# Crystals that contain arsenic: calculated mean nearest-neighbour distance and maximum zone-centre phonon frequency without LO shift

This table gives the mean nearest-neighbour distance and maximum zone-centre phonon frequency without LO shift of 10 crystals that contain arsenic, as obtained from PET-OMat-S calculations carried out in UPET.

\begin{tabular}{lrr}
\hline
crystal & mean nearest-neighbour distance (Å) & max. phonon at Γ, no LO shift (cm⁻¹) \\
\hline
BaMnBiAs (I4/mmm) & 2.9777 & 200 \\
K4CuAs2 (R-3m) & 2.9347 & 308 \\
Cd2AgAuAs2 (R3m) & 2.7882 & 139 \\
WAs2 (C2/m) & 2.5693 & 294 \\
Li2TiCoAs2 (P-4m2) & 2.5622 & 346 \\
Zn3GaNi3As (Amm2) & 2.5472 & 244 \\
AlGaAsP3 (P3m1) & 2.3896 & 439 \\
Ni2AsP (P-6m2) & 2.3748 & 301 \\
Cu6AsP3 (R-3m) & 2.3287 & 342 \\
In5As2N3 (I-4m2) & 2.3205 & 440 \\
\hline
\end{tabular}

The mean nearest-neighbour distance ranges from 2.3205 Å for In5As2N3 to 2.9777 Å for BaMnBiAs. Looking down the table, one sees that the mean nearest-neighbour distance mostly runs opposite to the maximum zone-centre phonon frequency without LO shift: crystals with a higher maximum zone-centre phonon frequency without LO shift usually have a smaller mean nearest-neighbour distance.

The trend does not hold for K4CuAs2 and Zn3GaNi3As. Although K4CuAs2 has the higher maximum zone-centre phonon frequency without LO shift of the two (308 cm⁻¹ against 244 cm⁻¹), its mean nearest-neighbour distance is larger than that of Zn3GaNi3As (2.9347 Å against 2.5472 Å). Here, too, the tendency does not hold for Li2TiCoAs2 compared with Ni2AsP. With 346 cm⁻¹, Li2TiCoAs2 has the higher maximum zone-centre phonon frequency without LO shift of the two (against 301 cm⁻¹ for Ni2AsP), but its mean nearest-neighbour distance, 2.5622 Å, is larger than that of Ni2AsP, 2.3748 Å.